We report the band gaps of 9 crystals that contain oxygen, calculated at the PBE+D3 level with CP2K 2026.2. All structures had been optimised with PBEsol before the present calculations. The mean atomic mass requires no calculation, as it is fixed by the chemical formula.

```
crystal,structure,mean atomic mass (u),band gap (eV)
Zn2Cd2SO3,P4/mmm,54,0.00
Te3SeO12,P4/m,41,0.00
ZnIn2SnO6,P-6m2,51,0.00
CdO,rock salt,64,0.00
SnO2,Pbcn,50,1.12
K2PbO3,Cmcm,56,1.30
MgZn3O4,I-42m,36,1.36
Cs6CuAuO2,P-6m2,109,1.53
GeO2,P3_221,35,3.24
```

Comparison of the band gap with the mean atomic mass reveals no consistent trend across these crystals. The synthesisability of all these crystals cannot be assessed from such calculations, and certain of them are known only as hypothetical structures.